This table covers 7 crystals that contain sulfur. It shows mean nearest-neighbour distance, band gap, density and maximum atomic spin moment. Each value is a PBEsol result from the unnamed code.

| crystal | structure | mean nearest-neighbour distance (Å) | band gap (eV) | density (g/cm³) | max. spin moment of an atom (μB) |
|---|---|---|---|---|---|
| Cs4Fe2S5 | Cm | 2.60 | 0.0 | 3.250 | 2.941 |
| TiVSn2S8 | C2/m | 2.42 | 0.0 | 3.912 | 0.830 |
| Ba2SrRuS6 | R-3 | 2.55 | 0.0 | 4.371 | 1.144 |
| FeCu2SnS4 | Fmm2 | 2.28 | 0.0 | 4.700 | 2.829 |
| Mn2CdHgS4 | P3m1 | 2.43 | 0.0 | 4.962 | 4.127 |
| CrCdSeS | R3m | 2.56 | 0.0 | 6.130 | 3.014 |
| GdS | rock salt | 2.76 | 0.0 | 7.462 | 6.771 |

Density spans from 3.250 g/cm³ for Cs4Fe2S5 to 7.462 g/cm³ for GdS. So GdS has the highest density and Cs4Fe2S5 the lowest density. Crystals with a higher density mostly have a larger maximum atomic spin moment as well. The trend is not strict. Ba2SrRuS6 goes against this. Its density is higher than that of Cs4Fe2S5, 4.371 g/cm³ against 3.250 g/cm³. Yet its maximum atomic spin moment is smaller: 1.144 μB against 2.941 μB.

Usually, PBEsol gives band gaps that are smaller than the measured ones.